### The density and minimum direct gap of crystals of space group Cmcm

For 9 crystals of space group Cmcm, the density and minimum direct gap were calculated with HSE06 using VASP, and the results are given in the following table.

```
crystal  density (g/cm³)  minimum direct gap (eV)
Ag2Te                6.7                     1.23
BaNiO2               6.0                     2.92
SrNiO2               5.3                     3.28
SnS                  5.1                     1.22
CsPbI3               5.0                     3.18
CsSnI3               4.5                     2.52
MgSiO3               4.1                     7.10
CsCaI3               4.0                     4.71
CsBaI3               4.0                     4.88
```

Crystals with a larger minimum direct gap tended to have a lower density. This tendency did not hold for SrNiO2 and CsSnI3. Although SrNiO2 had the larger minimum direct gap (3.28 eV against 2.52 eV), its density of 5.3 g/cm³ was higher than the 4.5 g/cm³ of CsSnI3. BaNiO2 and SnS formed another exception. Even though BaNiO2 showed a larger minimum direct gap than SnS (2.92 eV and 1.22 eV), the density calculated for BaNiO2, 6.0 g/cm³, was higher than the 5.1 g/cm³ calculated for SnS. A mean density of 4.4 g/cm³ was found for the 4 crystals that contain iodine, against 5.4 g/cm³ for the rest. The crystals Ag2Te and SnS had nearly the same minimum direct gap (1.23 eV and 1.22 eV) but clearly different values of density (6.7 g/cm³ and 5.1 g/cm³).